Data on point defects in crystals that contain silicon: defect formation energy, maximum shift of a host atom and outward shift of the neighbours

The defect formation energy, maximum shift of a host atom and outward shift of the neighbours of the 7 point defects in crystals that contain silicon in the following table are calculated values, obtained with PBEsol as implemented in GPAW.

```
crystal    crystal structure                                                      defect  defect formation energy (eV)  max. shift of a host atom (Å)  mean outward shift of neighbours (Å)
Si7Ge5                  P3m1           Ge-on-Si antisite (site 2 of 7), cell of 36 atoms                          0.06                            0.0                                 0.040
ScHfSi              P6_3/mmc                                Hf vacancy, cell of 35 atoms                          0.12                            0.3                                -0.022
Li15Si4                I-43d                 Li vacancy (12-fold site), cell of 37 atoms                          1.59                            0.2                                -0.065
HfPdSi                  Pnma                         Pd-on-Hf antisite, cell of 24 atoms                          2.05                            0.1                                -0.020
W3MoSi7Ge               Pmm2  Ge-on-W antisite (next to 1 Ge and 9 Si), cell of 24 atoms                          4.97                            0.1                                 0.060
Si4SnC5                  I-4           Sn-on-C antisite (next to 4 Si), cell of 40 atoms                          6.08                            0.4                                 0.398
SiGeO4                  Cmmm                                Ge vacancy, cell of 23 atoms                         11.07                            0.1                                 0.067
```

The outward shift of the neighbours is largest for the Sn-on-C antisite in Si4SnC5, at 0.398 Å, and smallest for the Li vacancy in Li15Si4, at -0.065 Å. There is a general tendency for the outward shift of the neighbours to be larger in crystals whose defect formation energy is higher. This is not without exceptions. The Li vacancy in Li15Si4, whose defect formation energy of 1.59 eV is higher than that of the Ge-on-Si antisite in Si7Ge5 (0.06 eV), has an outward shift of the neighbours of -0.065 Å, which is smaller than the 0.040 Å of the Ge-on-Si antisite in Si7Ge5. The energies listed are for neutral defects, where atoms are exchanged with the pure elements.